**The work function and density of states near the Fermi level of films that contain silicon**

Here we compare 9 films that contain silicon by their work function and density of states near the Fermi level. The values are not measured but calculated, with PBEsol in Quantum ESPRESSO.

```
crystal          crystal structure                     film  work function (eV)  DOS within 0.2 eV of the Fermi level (states/eV per atom)
CaZrCo4Si4(010)               C2/m                    3.8 Å               4.330                                                      1.068
TaVWSi6(110)                  I4mm                    4.5 Å               4.462                                                      0.663
NbMoSi4(0001)                    –   9 Å, Mo at the surface               4.453                                                      0.620
CoCuSi2(010)                Pmc2_1                   17.0 Å               4.055                                                      0.428
Cu3Si(100)                  I4/mmm                    5.4 Å               4.767                                                      0.419
Ni2SiGe(100)                     –   9 Å, Ge at the surface               4.675                                                      0.376
Co2NiPtSi4(010)                  –  12 Å, Ni at the surface               4.616                                                      0.313
PdPtSi(10-10)                P-62m                   11.1 Å               4.953                                                      0.260
CoPtSi4(101)                P4/mmm                    6.4 Å               4.877                                                      0.209
```

- Crystals with a larger work function mostly have a lower density of states near the Fermi level.
- Not every pair fits, however. For TaVWSi6(110) and CoCuSi2(010) the work function is 4.462 eV and 4.055 eV, and the density of states near the Fermi level is 0.663 states/eV per atom and 0.428 states/eV per atom, so the larger work function here goes with the higher density of states near the Fermi level.
- Another counter-example is provided by Cu3Si(100) and Co2NiPtSi4(010). Of the two, Cu3Si(100) has the larger work function (4.767 eV against 4.616 eV), but its density of states near the Fermi level (0.419 states/eV per atom) is higher than that of Co2NiPtSi4(010) (0.313 states/eV per atom).
- The largest work function in the table belongs to PdPtSi(10-10), at 4.953 eV, and the smallest to CoCuSi2(010), at 4.055 eV.
- The 3 crystals that contain platinum have a mean work function of 4.815 eV, the others one of 4.457 eV.